The table lists density, mean nearest-neighbour distance and band gap for 10 crystals that contain tellurium, calculated at the HSE06 level with the unnamed plane-wave code. Unlike the other columns, the mean atomic mass follows directly from the formula.

```
crystal        structure  density (g/cm³)  mean atomic mass (u)  mean nearest-neighbour distance (Å)  band gap (eV)
Ga2CuAgTe2SeS         P1              5.5                    85                                 2.44           1.29
TiTe             WC type              7.1                    88                                 2.77           0.00
In2CuAgTe2Se2         C2              5.8                   102                                 2.58           0.82
AgInTe2             C2/m              7.3                   119                                 2.96           0.00
Mg2CdHg2Te5        I-4m2              5.7                   120                                 2.81           1.26
Mg2CdHg2Te5         Imm2              5.7                   120                                 2.81           1.36
CdAu2SnTe4         I-42m              7.1                   142                                 2.76           0.00
HfTe             WC type             10.9                   153                                 2.89           0.00
SnPb3Te4            C2/m              7.6                   156                                 3.21           0.87
PbTe           CsCl type              8.9                   167                                 3.44           0.00
```

Crystals with a larger band gap mostly have a lower density, though not without exception. SnPb3Te4 and TiTe go against this tendency: SnPb3Te4 has the larger band gap (0.87 eV against 0.00 eV), yet its density is higher (7.6 g/cm³ against 7.1 g/cm³).